## Crystals that contain boron and their volume per atom and Debye temperature

Below you'll find 9 crystals that contain boron with their volume per atom and Debye temperature. These are calculated values. The method was GFN1-xTB, run in tblite.

```
crystal    structure  volume per atom (Å³)  elastic Debye temperature (K)
Al2GaBAs4      P-42m                  19.8                         341.33
AlB3P4         P-43m                  14.3                         730.35
B3AsP2            Cm                  12.3                         845.10
B4AsP3            Cm                  12.3                         874.17
B4P3N          P-43m                  10.3                        1096.07
B4AsN3         P-43m                   7.7                        1179.58
B4PN3             Cm                   7.4                        1427.01
B6AsN5            Cm                   7.2                        1305.47
B6PN5             R3                   6.9                        1558.61
```

For volume per atom, Al2GaBAs4 is at the top with 19.8 Å³. B6PN5 is at the bottom with 6.9 Å³. Volume per atom and Debye temperature mostly move in opposite directions. Where the volume per atom is larger, the Debye temperature is usually lower. B4PN3 is one case that doesn't fit. Its volume per atom of 7.4 Å³ is larger than the 7.2 Å³ of B6AsN5. Its Debye temperature of 1427.01 K is higher than the 1305.47 K of B6AsN5.